Calculated effective electron mass and Poisson's ratio are tabulated for 7 crystals that contain silicon. Calculations were done with r2SCAN+rVV10 in VASP.

```
crystal	structure	electron mass (mₑ)	Poisson's ratio
TiSiC2	P-4m2	0.5	0.3398
Si3Ge	P-4m2	0.3	0.2149
SiSnC2	P-6m2	0.3	0.2910
SiGe3	P-4m2	0.1	0.2087
Si7Sn	I-42m	0.3	0.2248
SiGe	zinc blende	0.3	0.2092
Si3SnO6	R3	1.4	0.2927
```

A tendency is seen: as the Poisson's ratio rises, the effective electron mass mostly rises with it. Compare TiSiC2 (Poisson's ratio 0.3398, effective electron mass 0.5 mₑ) with Si3SnO6 (Poisson's ratio 0.2927, effective electron mass 1.4 mₑ). TiSiC2 has the higher Poisson's ratio, yet the smaller effective electron mass. A close match in Poisson's ratio is found for SiSnC2 and Si3SnO6, at 0.2910 and 0.2927. In effective electron mass they are clearly apart, at 0.3 mₑ and 1.4 mₑ.